Calculated values of work function and surface energy across films with (10-10) faces

This data set lists the work function and surface energy of 15 films with (10-10) faces, all calculated with PBEsol in CP2K 2026.2.

```
crystal         crystal structure    film  work function (eV)  surface energy (J/m²)
TiTaC2(10-10)                R-3m   5.4 Å                 4.4                  4.252
ScHf2C3(10-10)              P-3m1   8.5 Å                 4.0                  3.926
NbW2(10-10)                 P-3m1  11.7 Å                 4.3                  3.669
YAl2N3(10-10)               P-3m1   8.1 Å                 4.1                  2.863
RhB(10-10)              NiAs type  11.6 Å                 4.5                  2.792
NbN(10-10)              NiAs type  10.2 Å                 3.6                  2.631
PdPtSi(10-10)               P-62m   5.6 Å                 5.0                  2.001
Pd(10-10)                     hcp   7.1 Å                 5.4                  1.733
WN(10-10)                wurtzite   5.0 Å                 5.2                  1.473
InCuO2(10-10)                R-3m   5.7 Å                 5.6                  1.337
Al2Cu(10-10)                P-3m1  14.7 Å                 4.2                  1.246
Ag(10-10)                P6_3/mmc   7.4 Å                 4.6                  1.060
LiCd(10-10)                  R-3m   6.1 Å                 3.6                  0.743
CuAuSn2(10-10)              P-3m1   3.7 Å                 4.4                  0.718
Sr(10-10)                     hcp  10.9 Å                 2.5                  0.411
```

The surface energy is highest for TiTaC2(10-10), with 4.252 J/m², and lowest for Sr(10-10), with 0.411 J/m². The work functions do not follow the surface energies in any clear way across this set.